Calculated Fermi velocity, maximum atomic spin moment, degree of spin polarisation near the Fermi level and volume per atom across crystals that contain nickel

The table lists the Fermi velocity, maximum atomic spin moment, degree of spin polarisation near the Fermi level and volume per atom of 6 crystals that contain nickel, which we calculate with RPBE in SIESTA.

| crystal | structure | mean Fermi velocity (×10⁵ m/s) | max. spin moment of an atom (μB) | degree of spin polarisation (%) | volume per atom (Å³) |
|---|---|---|---|---|---|
| FeNiPt2 | P4/mmm | 3.35 | 3.068 | 58 | 14.08 |
| FeNiIr2 | P4/mmm | 3.12 | 2.453 | 10 | 13.21 |
| FeCo2Ni | P4/mmm | 2.61 | 2.672 | 75 | 11.57 |
| AlCoNiIr | F-43m | 2.61 | 1.402 | 56 | 12.81 |
| NbNi3 | Cu3Au type | 1.53 | 0.286 | 38 | 12.80 |
| CoNiO2 | R-3m | 1.18 | 2.443 | 100 | 9.61 |

Where the Fermi velocity is higher, the volume per atom is usually larger too. An exception is FeCo2Ni, whose Fermi velocity of 2.61 ×10⁵ m/s is higher than that of NbNi3 (1.53 ×10⁵ m/s), while its volume per atom, 11.57 Å³, is smaller than that of NbNi3, 12.80 Å³. FeNiPt2 shows the largest volume per atom in the table (14.08 Å³), while CoNiO2 shows the smallest (9.61 Å³). Averaged over the 3 crystals that contain cobalt, the volume per atom comes to 11.33 Å³, against 13.36 Å³ for the rest.